**Comparing films that contain silicon by density of states near the Fermi level and work function**

This page gives calculated density of states near the Fermi level and work function for 11 films that contain silicon. The calculations were done in VASP at the r2SCAN+rVV10 level. The crystal structures had been relaxed with PBE before these calculations.

| crystal | crystal structure | film | DOS within 0.2 eV of the Fermi level (states/eV per atom) | work function (eV) |
|---|---|---|---|---|
| Ni2SiGe(100) | P2_1 | 4.7 Å | 0.383 | 4.71 |
| WSiGe(110) | Cmcm | 12.1 Å | 0.377 | 4.70 |
| TiNbSi4(110) | F222 | 6.3 Å | 0.571 | 4.26 |
| Ta3Si4Ge2(001) | C2 | 20.0 Å | 0.533 | 4.42 |
| ScTaRu2Si2(100) | Pmn2_1 | 6.0 Å | 0.612 | 4.48 |
| Ta2NbSiC2(110) | I4mm | 8.7 Å | 0.335 | 4.38 |
| VW3Si8(010) | Immm | 7.9 Å | 0.585 | 4.57 |
| PtSi(010) | Pnma | 3.6 Å | 0.573 | 5.24 |
| Ti2SiC(100) | Pmn2_1 | 6.0 Å | 0.336 | 3.96 |
| Hf2CoPtSi2(110) | – | 8 Å, Pt at the surface | 0.705 | 4.39 |
| VSi2(0001) | P6_222 | 6.4 Å | 1.025 | 4.29 |

Of all crystals in the table, VSi2(0001) has the highest density of states near the Fermi level (1.025 states/eV per atom) and Ta2NbSiC2(110) the lowest density of states near the Fermi level (0.335 states/eV per atom). There is no clear pattern linking the work function to the density of states near the Fermi level in this table. The density of states near the Fermi level hardly differs between TiNbSi4(110) (0.571 states/eV per atom) and PtSi(010) (0.573 states/eV per atom). The work function does, though: 4.26 eV for TiNbSi4(110), 5.24 eV for PtSi(010).